Table of elastic constant C13, bulk modulus and elastic constant C44: crystals that contain hafnium

Below are the elastic constant C13, bulk modulus and elastic constant C44 for 14 crystals that contain hafnium. All values are my own calculations, done with PBEsol in VASP.

| crystal | structure | C13 (GPa) | bulk modulus (GPa) | C44 (GPa) |
|---|---|---|---|---|
| Zr2HfNbN4 | P-6m2 | 162.43 | 286 | 134.5 |
| HfSiGe4N8 | R3m | 127.76 | 234 | 105.2 |
| HfTaB2 | P4/mmm | 79.46 | 224 | 103.2 |
| HfO2 | P4_2/nmc | 70.79 | 207 | 30.2 |
| HfZnN2 | I4_1/amd | 147.98 | 195 | 116.1 |
| Sr2HfNbO6 | P4/mmm | 86.07 | 182 | 68.2 |
| Hf3Pd5 | P4/mmm | 128.21 | 179 | 58.6 |
| BaHf2PbO6 | P4/mmm | 89.54 | 177 | 80.4 |
| Sr2HfTiO6 | I4/m | 109.73 | 173 | 61.8 |
| MgHf2ZnO6 | R3 | 92.75 | 165 | 50.5 |
| HfTiSi | P4/nmm | 94.21 | 149 | 95.0 |
| BaHfN2 | P4/nmm | 78.34 | 115 | 33.6 |
| HfCu2HgS4 | I-42m | 71.35 | 79 | 16.6 |
| Li5HfAs2N | P4/mmm | 18.88 | 69 | 42.6 |

I get the highest elastic constant C44 for Zr2HfNbN4, at 134.5 GPa, and the lowest elastic constant C44 for HfCu2HgS4, at 16.6 GPa. As a rule in this table, a higher elastic constant C13 goes together with a higher elastic constant C44. Hf3Pd5 and HfTaB2 go against this. Hf3Pd5 has the higher elastic constant C13 of the two, 128.21 GPa compared with 79.46 GPa, but its elastic constant C44, 58.6 GPa, is lower than the 103.2 GPa of HfTaB2. For HfTaB2 I get an elastic constant C13 of 79.46 GPa and for BaHfN2 one of 78.34 GPa, so nearly the same. Their elastic constants C44, 103.2 GPa and 33.6 GPa, are clearly apart.